### Calculated mean nearest-neighbour distances of crystals of space group F-43m

The table below lists the mean nearest-neighbour distances of 7 crystals of space group F-43m, calculated with PBEsol in CP2K. The mean atomic mass is not a calculated result but follows directly from the chemical formula.

```
crystal      mean nearest-neighbour distance (Å)  mean atomic mass (u)
SrCaFePbO6                                  2.10                    49
Cd4SiSnO8                                   1.96                    52
TaAlCoAg                                    2.67                    94
Ta4AlTe4Se4                                 2.56                   121
Ta4GaTe4Se4                                 2.56                   125
TaAlAgIr                                    2.73                   127
Ta4InTe4Se4                                 2.61                   128
```

In most cases, a crystal with a larger mean nearest-neighbour distance than another also has the higher mean atomic mass of the two. Against this tendency, the mean atomic mass of TaAlCoAg is lower than that of Ta4GaTe4Se4, 94 u as opposed to 125 u, even though TaAlCoAg has the larger mean nearest-neighbour distance of the two (2.67 Å as opposed to 2.56 Å). At 2.73 Å, TaAlAgIr has the largest mean nearest-neighbour distance in the table, and Cd4SiSnO8, at 1.96 Å, has the smallest.

Such calculations leave open whether all the crystals listed can be made, and some exist only as theoretical structures.